### Mean nearest-neighbour distance, density and formation energy of crystals of space group C222

The table holds calculated mean nearest-neighbour distance, density and formation energy. It covers 14 crystals of space group C222. The calculations used SevenNet-0 in SevenNet 0.13.0. Unlike the other columns, the mean atomic mass follows from the formula.

```
crystal	mean atomic mass (u)	mean nearest-neighbour distance (Å)	density (g/cm³)	formation energy (eV/atom)
TiSi2O6	22	1.6502	2.30	-2.91
Ti2CO6	23	1.5756	2.44	-2.38
Si4GeSnO12	28	1.6482	2.91	-2.37
Al6P5N	28	2.1950	2.46	-0.67
ZrHfSi2O8	38	1.8486	5.33	-2.85
Zr2GeO6	39	1.8554	2.80	-2.62
MgZn3Cd2O6	45	2.0443	5.42	-1.50
Ga6P5N	49	2.2578	4.21	-0.32
Ga3InGe2S8	52	2.4202	4.12	-0.31
Hf2CoNi3Si4	70	2.3779	8.62	-0.78
Cr2MoGe6	71	2.5451	7.80	-0.07
In6P5N	71	2.4310	4.87	-0.09
HfTa2Si6	79	2.5897	8.66	-0.49
K4AuPd3Pb4	125	3.0303	7.63	-0.22
```

The mean atomic mass and the mean nearest-neighbour distance tend to rise together. A higher mean atomic mass usually comes with a larger mean nearest-neighbour distance. Compare Zr2GeO6 and Al6P5N. The mean atomic mass of Zr2GeO6 is higher: 39 u against 28 u. But its mean nearest-neighbour distance is smaller: 1.8554 Å against 2.1950 Å.